Computed values for crystals that contain oxygen: effective electron mass, Poisson's ratio, minimum optical phonon frequency and band gap

The following data cover 9 crystals that contain oxygen. Their effective electron mass, Poisson's ratio, minimum optical phonon frequency and band gap were calculated with PBEsol, using the unnamed code.

```
crystal     structure  electron mass (mₑ)  Poisson's ratio  min. optical phonon at Γ (cm⁻¹)  band gap (eV)
KNa2AgO2         I4mm                 0.7             0.41                            85.02            1.8
ZrGeO4           C2/m                 0.6             0.40                            86.61            3.6
Li3Ag5O4         C2/m                 0.9             0.40                          -189.17            0.8
GaInCu2O4       P-3m1                 0.5             0.36                            43.30            0.5
ZrGeO4         P4/nbm                 1.0             0.35                           139.19            3.6
WMoO6            Amm2                 0.4             0.31                            74.94            1.3
Ba2CaTi3O9      P-3m1                 0.6             0.25                          -151.66            1.8
Cs2TaNbO6      P4/mmm                 0.4             0.23                          -339.50            1.3
Ge2N2O         Cmc2_1                 0.3             0.20                           136.33            2.8
```

Of the crystals listed, KNa2AgO2 has the highest Poisson's ratio (0.41) and Ge2N2O the lowest Poisson's ratio (0.20). Crystals with a higher Poisson's ratio tend to have a larger effective electron mass as well. ZrGeO4 (C2/m) is an exception: its Poisson's ratio is higher than that of ZrGeO4 (P4/nbm) (0.40 against 0.35), yet its effective electron mass is smaller (0.6 mₑ against 1.0 mₑ). A negative entry in the phonon table stands for an imaginary frequency and shows that the structure is not stable in this form.